The table below lists band gap and lattice parameter a for 6 crystals of space group R-3 that contain tin, calculated with HSE06 in the unnamed plane-wave code. Mean atomic mass comes from the formula alone, not from the calculations.

| crystal | band gap (eV) | mean atomic mass (u) | a (Å) |
|---|---|---|---|
| MgSnO3 | 4.59 | 38 | 5.26 |
| CaSnO3 | 4.85 | 41 | 5.49 |
| CoSnO3 | 2.67 | 45 | 5.29 |
| PdSnCl6 | 0.00 | 55 | 6.38 |
| Ni5AuSn6 | 0.00 | 100 | 6.92 |
| CuAg5Sn6 | 0.00 | 110 | 7.51 |

Mean atomic mass tends to follow lattice parameter a: the entries with a larger lattice parameter a mostly show a higher mean atomic mass. Compare CaSnO3 with CoSnO3: lattice parameter a 5.49 Å against 5.29 Å, so CaSnO3 has the larger lattice parameter a. Its mean atomic mass, 41 u, is still lower than the 45 u of CoSnO3. Mean lattice parameter a: 5.35 Å for the 3 crystals that contain oxygen, 6.94 Å for the remaining ones.